### Table of computed density of states near the Fermi level and defect formation energy for point defects in crystals that contain gallium

The following table presents the density of states near the Fermi level and defect formation energy of 16 point defects in crystals that contain gallium, as calculated with PBEsol using the unnamed code.

```
crystal     crystal structure                                                                                         defect  DOS within 0.4 eV of the Fermi level (states/eV per atom)  defect formation energy (eV)
Ga5PN4                    R3m                                                              Ga interstitial, cell of 31 atoms                                                       0.12                           4.0
Nb3Ga                   Pm-3n                                                                   Ga vacancy, cell of 31 atoms                                                       1.26                           3.2
Ga4Sb3As                P-43m                                                              Sb interstitial, cell of 33 atoms                                                       0.14                           2.9
SrGa2Au2               P4/nmm                                                               C interstitial, cell of 31 atoms                                                       0.39                           2.8
ZrTi2Ga4               I4/mmm                                                                   Ga vacancy, cell of 27 atoms                                                       0.75                           2.7
AlGa3P2N2                P3m1  P vacancy (next to 3 Al and 1 Ga), +2.4% biaxial strain in the (0001) plane, cell of 31 atoms                                                       0.10                           2.5
Ga2In2Te5S                 Cm                                                     Ga vacancy (site 2 of 2), cell of 29 atoms                                                       0.21                           1.4
Al5GaAs3N3               P3m1                                    Al-on-As antisite (next to 1 Al and 3 Ga), cell of 48 atoms                                                       0.11                           1.3
GaBSb2                    R3m                                            Sb vacancy (next to 1 B and 3 Ga), cell of 27 atoms                                                       0.18                           1.0
BaGa6Ir                P4/mmm                                                            Ga-on-Ir antisite, cell of 32 atoms                                                       0.34                           0.9
NaLiGa8                  C2/m                                                     Ga vacancy (site 4 of 4), cell of 29 atoms                                                       0.29                           0.7
ScZrGa2Ge2               Amm2                        Sc-on-Ge antisite (next to 4 Ga, 2 Ge, 4 Sc and 2 Zr), cell of 36 atoms                                                       0.47                           0.5
GaInSb2                    Cm                                                            Sb-on-In antisite, cell of 36 atoms                                                       0.41                           0.3
Ti6Al5Ga                 C2/m                              Al-on-Ti antisite (next to 6 Al, 2 Ga and 4 Ti), cell of 36 atoms                                                       0.80                           0.2
LaGa3Pd2               P6/mmm                                                            Pd-on-Ga antisite, cell of 36 atoms                                                       0.47                           0.0
Ga2SbAs                   R3m                                              As-on-Sb antisite (site 1 of 2), cell of 32 atoms                                                       0.04                          -0.4
```

Within this table, the density of states near the Fermi level and the defect formation energy show no clear relation to each other.